## Table of effective electron mass and band gap for crystals of three elements

Below are calculated values of the effective electron mass and band gap for 17 crystals of three elements. The method is mBJ, and the program is VASP. The crystal structures had been relaxed with PBEsol before these calculations.

```json
[
  {"crystal": "NaLi7F8", "structure": "Fm-3m", "electron mass (mₑ)": 0.84, "band gap (eV)": 11.86},
  {"crystal": "KMgF3", "structure": "cubic perovskite", "electron mass (mₑ)": 0.60, "band gap (eV)": 10.76},
  {"crystal": "NaHO", "structure": "R3m", "electron mass (mₑ)": 0.60, "band gap (eV)": 6.96},
  {"crystal": "KZnF3", "structure": "cubic perovskite", "electron mass (mₑ)": 0.57, "band gap (eV)": 6.79},
  {"crystal": "Cs3Ca2Cl7", "structure": "I4/mmm", "electron mass (mₑ)": 0.95, "band gap (eV)": 6.66},
  {"crystal": "AlGaO3", "structure": "R3c", "electron mass (mₑ)": 0.39, "band gap (eV)": 5.88},
  {"crystal": "MgZn3Se4", "structure": "P-43m", "electron mass (mₑ)": 0.21, "band gap (eV)": 3.03},
  {"crystal": "Sr3SeO2", "structure": "P-3m1", "electron mass (mₑ)": 0.52, "band gap (eV)": 2.92},
  {"crystal": "Al3P2N", "structure": "Cmc2_1", "electron mass (mₑ)": 0.40, "band gap (eV)": 2.74},
  {"crystal": "Al2AsP", "structure": "P3m1", "electron mass (mₑ)": 0.35, "band gap (eV)": 2.37},
  {"crystal": "BeCd2Se3", "structure": "I-4m2", "electron mass (mₑ)": 0.20, "band gap (eV)": 2.32},
  {"crystal": "GaInP2", "structure": "P-4m2", "electron mass (mₑ)": 0.16, "band gap (eV)": 2.01},
  {"crystal": "GaCuO2", "structure": "P6_3/mmc", "electron mass (mₑ)": 0.56, "band gap (eV)": 1.36},
  {"crystal": "LiBiO3", "structure": "R-3c", "electron mass (mₑ)": 0.67, "band gap (eV)": 1.31},
  {"crystal": "ZrHf3Se8", "structure": "P-42m", "electron mass (mₑ)": 0.32, "band gap (eV)": 1.10},
  {"crystal": "MgSnN2", "structure": "P3m1", "electron mass (mₑ)": 0.17, "band gap (eV)": 0.69},
  {"crystal": "In4Sb3P", "structure": "P-43m", "electron mass (mₑ)": 0.04, "band gap (eV)": 0.44}
]
```

Of all crystals in the table, NaLi7F8 has the largest band gap, at 11.86 eV. The smallest band gap belongs to In4Sb3P, at 0.44 eV. Crystals with a larger effective electron mass mostly have a larger band gap as well. There are exceptions. LiBiO3 and AlGaO3 go against this tendency. The effective electron mass of LiBiO3 is larger, 0.67 mₑ against 0.39 mₑ. Yet its band gap is smaller, 1.31 eV against 5.88 eV. The 3 crystals that contain fluorine have a mean band gap of 9.80 eV. For the others, the mean is 2.84 eV. KZnF3 and GaCuO2 have nearly the same effective electron mass, 0.57 mₑ and 0.56 mₑ. Their band gap differs clearly, 6.79 eV against 1.36 eV.